# Table of density, formation energy and lattice parameter a for crystals of the CdI2 type that contain platinum

The density, formation energy and lattice parameter a given here for 6 crystals of the CdI2 type that contain platinum come from MACE-MPA-0 calculations in MACE 0.3.16. The formula, not the calculation, gives the mean atomic mass.

```json
[
  {"crystal": "Pd2Pt", "density (g/cm³)": 14.6, "formation energy (eV/atom)": -0.0232, "mean atomic mass (u)": 136.0, "a (Å)": 2.791},
  {"crystal": "Ni2Pt", "density (g/cm³)": 13.4, "formation energy (eV/atom)": 0.0086, "mean atomic mass (u)": 104.2, "a (Å)": 2.665},
  {"crystal": "Co2Pt", "density (g/cm³)": 13.4, "formation energy (eV/atom)": 0.0098, "mean atomic mass (u)": 104.3, "a (Å)": 2.662},
  {"crystal": "Cu2Pt", "density (g/cm³)": 13.2, "formation energy (eV/atom)": -0.1016, "mean atomic mass (u)": 107.4, "a (Å)": 2.707},
  {"crystal": "Fe2Pt", "density (g/cm³)": 12.4, "formation energy (eV/atom)": -0.0136, "mean atomic mass (u)": 102.3, "a (Å)": 2.713},
  {"crystal": "PtTe2", "density (g/cm³)": 9.5, "formation energy (eV/atom)": -0.4433, "mean atomic mass (u)": 150.1, "a (Å)": 4.073}
]
```

Formation energy and lattice parameter a tend to run opposite ways: a higher formation energy mostly means a smaller lattice parameter a. Against this, Pd2Pt has a higher formation energy than Cu2Pt (−0.0232 eV/atom against −0.1016 eV/atom) but a larger lattice parameter a (2.791 Å against 2.707 Å).